Films that contain carbon: minimum direct gap, surface energy and mean nearest-neighbour distance

For 6 films that contain carbon, the table gives minimum direct gap, surface energy and mean nearest-neighbour distance as calculated with HSE06 in the unnamed code.

| crystal | crystal structure | film | minimum direct gap (eV) | surface energy (J/m²) | mean nearest-neighbour distance (Å) |
|---|---|---|---|---|---|
| Mg2C(111) | antifluorite | 18.8 Å | 1.5 | 0.952 | 2.3431 |
| SrB2C2(100) | I4/mcm | 10.8 Å | 2.2 | 1.965 | 1.7388 |
| Hf2CN4(10-11) | P-3m1 | 14.2 Å | 3.9 | 0.964 | 1.7086 |
| CdCN2(11-20) | R-3m | 15.9 Å | 3.4 | 0.447 | 1.4969 |
| MgCN2(11-20) | P6_3/mmc | 6.5 Å | 4.7 | 0.672 | 1.4347 |
| ZnCN2(110) | I-42d | 12.4 Å | 4.8 | 0.340 | 1.3986 |

At the top of the range, SrB2C2(100) reaches a surface energy of 1.965 J/m². At the bottom stands ZnCN2(110) with 0.340 J/m². A tendency is clear: where the mean nearest-neighbour distance is larger, the surface energy is mostly higher too.

Against the trend, the surface energy of Mg2C(111) (0.952 J/m²) is lower than that of SrB2C2(100) (1.965 J/m²), even though the mean nearest-neighbour distance of Mg2C(111) is larger, 2.3431 Å against 1.7388 Å. For SrB2C2(100) and Hf2CN4(10-11), similar values of mean nearest-neighbour distance, 1.7388 Å and 1.7086 Å, come with distinct values of surface energy, 1.965 J/m² and 0.964 J/m².